### Calculated lattice parameter b and Poisson's ratio for crystals of space group P2/m that contain nitrogen

The table below lists the lattice parameter b and Poisson's ratio of 7 crystals of space group P2/m that contain nitrogen, all calculated with PET-MAD-S 1.6 in UPET.

| crystal | b (Å) | Poisson's ratio |
|---|---|---|
| V6CN5 | 2.9011 | 0.3052 |
| ZrHfRu2N4 | 3.2849 | 0.2710 |
| Ta6CN5 | 3.1101 | 0.3437 |
| Y5InN6 | 3.4484 | 0.2319 |
| Zr2TiMoN4 | 3.1471 | 0.2804 |
| Nb6CN5 | 3.1196 | 0.3413 |
| Sc3Ga2InN6 | 3.1465 | 0.2529 |

Looking down the column, Ta6CN5 has the highest Poisson's ratio in the table (0.3437), while Y5InN6 has the lowest (0.2319). Next, compare Poisson's ratio and lattice parameter b. In this table, a higher Poisson's ratio usually goes along with a smaller lattice parameter b.

Exceptions do occur, such as ZrHfRu2N4 compared with Sc3Ga2InN6. With 0.2710 against 0.2529, ZrHfRu2N4 has the higher Poisson's ratio, but its lattice parameter b (3.2849 Å) is larger than that of Sc3Ga2InN6 (3.1465 Å). A clear trend appears in V6CN5 0.3052, Nb6CN5 0.3413, Ta6CN5 0.3437. Going down the group for the one element that changes, the Poisson's ratio goes up at every step. The 3 crystals that contain carbon have a mean Poisson's ratio of 0.3301. For the others, the mean is 0.2591.